Worked example: surface energy and mean nearest-neighbour distance of films with (110) faces

We start from a table of 12 films with (110) faces. For each one it gives the surface energy and mean nearest-neighbour distance, as calculated with PET-OMat-S in UPET.

| crystal | crystal structure | film | surface energy (J/m²) | mean nearest-neighbour distance (Å) |
|---|---|---|---|---|
| In(110) | I4/mmm | 21.9 Å | 0.3 | 3.32 |
| Al(110) | fcc | 12.8 Å | 0.9 | 2.79 |
| W(110) | bcc | 8.9 Å | 3.2 | 2.68 |
| TaVRu2(110) | P4/mmm | 10.3 Å | 2.6 | 2.59 |
| MoSi2(110) | I4/mmm | 11.4 Å | 2.0 | 2.56 |
| Ni4W(110) | I4/m | 12.0 Å | 2.6 | 2.51 |
| ZrCoBi(110) | half-Heusler | 4.4 Å | 1.2 | 2.45 |
| WP(110) | I4_1md | 4.5 Å | 1.8 | 2.44 |
| Ni2SiGe(110) | Pmm2 | 11.4 Å | 0.8 | 2.35 |
| FeCoB(110) | Fmmm | 5.4 Å | 2.7 | 2.04 |
| GaN(110) | zinc blende | 15.9 Å | 1.8 | 1.94 |
| BiVO4(110) | I4_1/amd | 5.2 Å | 0.4 | 1.83 |

In this set, no crystal has a surface energy above that of W(110) (3.2 J/m²), and none has one below that of In(110) (0.3 J/m²). Comparing the surface energy and the mean nearest-neighbour distance column, we find no clear trend between them.